The table below lists the Fermi velocity and product of resistivity and mean free path of 8 crystals of two elements, all calculated with PW91 in VASP.

| crystal | structure | mean Fermi velocity (×10⁵ m/s) | resistivity × mean free path (×10⁻¹⁶ Ω m²) |
|---|---|---|---|
| GaNi | CsCl type | 6.85 | 7.20 |
| AlRu | CsCl type | 5.44 | 5.64 |
| AlCo | CsCl type | 2.85 | 17.05 |
| TaNb | CsCl type | 5.20 | 4.09 |
| MgB2 | P6/mmm | 8.29 | 9.11 |
| LiAl | Fd-3m | 5.49 | 33.16 |
| TiFe | CsCl type | 4.08 | 19.77 |
| ScB2 | P6/mmm | 5.92 | 10.10 |

The Fermi velocity ranges from 2.85 ×10⁵ m/s for AlCo to 8.29 ×10⁵ m/s for MgB2. For these crystals, the product of resistivity and mean free path and the Fermi velocity appear to be unrelated.